Table of change in volume per atom and distance to the site's neighbours for point defects in crystals that contain scandium

The table lists the change in volume per atom and distance to the site's neighbours of 11 point defects in crystals that contain scandium. All values were calculated with MACE-MPA-0 in MACE.

```
crystal     crystal structure                      defect  change in volume (%)  mean distance to neighbours (Å)
Sc3V3Tl2C2              P-4m2                      25% Au                  -1.4                            3.075
ScNi2             cubic Laves  Ti-doped, cell of 24 atoms                  -1.1                            2.848
Sc5AlN6                  P2/m  Se-doped, cell of 24 atoms                   9.8                            2.512
Sc2C                CdI2 type  Lu-doped, cell of 27 atoms                   0.8                            2.367
Y2Sc5InN8                C222  Mg-doped, cell of 32 atoms                   0.1                            2.358
Sc2InN3                  Immm  Zr-doped, cell of 30 atoms                   0.4                            2.261
ScFeBi2O6                  R3  Zn-doped, cell of 30 atoms                  -3.9                            2.261
Sc2GaN3                I4/mmm  Zr-doped, cell of 30 atoms                   1.3                            2.232
ScAlIn2O6                  R3                      25% Zn                  -1.2                            2.202
ScCuSO                   Pmm2                    12.5% Zn                   0.3                            2.165
ScAl2N3                    Cm                     16.7% C                   2.4                            2.033
```

The largest change in volume per atom belongs to Se-doped Sc5AlN6. The smallest change in volume per atom belongs to Zn-doped ScFeBi2O6. In this table, the distance to the site's neighbours and the change in volume per atom show no clear relation. Of the crystals in the table, 3 contain aluminium. For these, the change in volume per atom averages 3.7 %. For the rest, it averages -0.4 %.